This table gives band gap and mean nearest-neighbour distance for 17 crystals that contain oxygen. None of these values are measured. They come from rVV10 calculations carried out in Quantum ESPRESSO. The mean atomic mass in the table is not a result of the calculations. It follows directly from the formula.

\begin{tabular}{lrrr}
\hline
crystal & band gap (eV) & mean nearest-neighbour distance (Å) & mean atomic mass (u) \\
\hline
PH13C16O2 (P-1) & 1.105 & 1.196 & 8 \\
AsH5C4SO4 (P-1) & 2.562 & 1.286 & 15 \\
HfSi2O6 (C222) & 4.435 & 1.668 & 37 \\
ZnO (P4/nmm) & 0.000 & 2.032 & 41 \\
ZrO2 (fluorite) & 3.257 & 2.229 & 41 \\
NbO2 (Pa-3) & 0.000 & 2.088 & 42 \\
SrRu2O6 (P-31m) & 0.000 & 2.023 & 43 \\
LiTaO3 (Cmcm) & 3.516 & 1.918 & 47 \\
NaInO (P4/mmm) & 0.000 & 2.314 & 51 \\
HfSnO4 (Cmmm) & 2.017 & 2.102 & 60 \\
CdO (P4/nmm) & 0.000 & 2.287 & 64 \\
SnO (Pmn2\_1) & 1.397 & 2.168 & 67 \\
HfO2 (P4\_2/nmc) & 4.587 & 2.072 & 70 \\
AuO2 (rutile) & 0.000 & 2.046 & 76 \\
AuO2 (Fd-3m) & 0.000 & 2.139 & 76 \\
PbO (Pbcm) & 1.844 & 2.281 & 112 \\
Pb2SO (Pmc2\_1) & 0.792 & 2.504 & 116 \\
\hline
\end{tabular}

Pb2SO has the largest mean nearest-neighbour distance in the table (2.504 Å), and PH13C16O2 the smallest (1.196 Å). Crystals with a larger mean nearest-neighbour distance mostly have a higher mean atomic mass as well, though this is a tendency and not a strict rule. The trend does not hold for ZrO2 and AuO2 (rutile). The mean nearest-neighbour distance is 2.229 Å for ZrO2 and 2.046 Å for AuO2 (rutile), while the mean atomic mass is 41 u and 76 u respectively, so the mean atomic mass of ZrO2 is lower. CdO and PbO have nearly the same mean nearest-neighbour distance (2.287 Å and 2.281 Å) but clearly different mean atomic masses: 64 u and 112 u.